This table holds calculated outward shift of the neighbours, defect formation energy and maximum shift of a host atom for 15 copper vacancies. The method is PET-MAD-S 1.6, and the program is UPET.

```
crystal     crystal structure                                                defect  mean outward shift of neighbours (Å)  defect formation energy (eV)  max. shift of a host atom (Å)
Al2Cu3Ru3                R-3m  Cu vacancy (next to 2 Cu and 6 Ru), cell of 31 atoms                                 -0.10                          1.14                           0.25
Cu2GeSe3                   Cc            Cu vacancy (site 1 of 2), cell of 35 atoms                                 -0.09                          0.24                           0.13
AlCuAg                   P3m1                          Cu vacancy, cell of 26 atoms                                  0.01                          0.73                           0.12
AlCuRu                   Fmmm                          Cu vacancy, cell of 23 atoms                                 -0.08                          0.65                           0.10
MgCu4Sn                 F-43m                          Cu vacancy, cell of 23 atoms                                 -0.06                          0.94                           0.08
Cu2ZnSnSe4                I-4            Cu vacancy (site 2 of 2), cell of 31 atoms                                 -0.07                          0.35                           0.08
CuPt                   P4/mmm          Cu vacancy (next to 12 Cu), cell of 23 atoms                                 -0.05                          1.00                           0.07
CuW                    P4/mmm                          Cu vacancy, cell of 31 atoms                                 -0.02                          2.00                           0.07
Cu8Sb3As                 P4mm            Cu vacancy (site 3 of 6), cell of 23 atoms                                 -0.03                          0.14                           0.07
MgZrCu2C2              P4/mmm                          Cu vacancy, cell of 23 atoms                                  0.01                          1.96                           0.06
Al3Cu                    C2/m                          Cu vacancy, cell of 47 atoms                                 -0.01                          1.03                           0.06
Al4CuIr                  R-3m                          Cu vacancy, cell of 23 atoms                                  0.06                          1.40                           0.06
Al6Cu                    C2/m                          Cu vacancy, cell of 34 atoms                                 -0.01                          0.69                           0.03
ZrCu5                   F-43m           Cu vacancy (16-fold site), cell of 23 atoms                                  0.00                          1.61                           0.02
Al2Cu            antifluorite                          Cu vacancy, cell of 23 atoms                                 -0.02                          1.31                           0.02
```

The maximum shift of a host atom is mostly smaller where the outward shift of the neighbours is larger. Compare the Cu vacancy in AlCuAg with the Cu vacancy in CuPt. With 0.01 Å, the Cu vacancy in AlCuAg has the larger outward shift of the neighbours (against -0.05 Å), yet its maximum shift of a host atom of 0.12 Å is larger than the 0.07 Å of the Cu vacancy in CuPt.

Defect energies are for neutral defects, with atoms exchanged with the pure elements.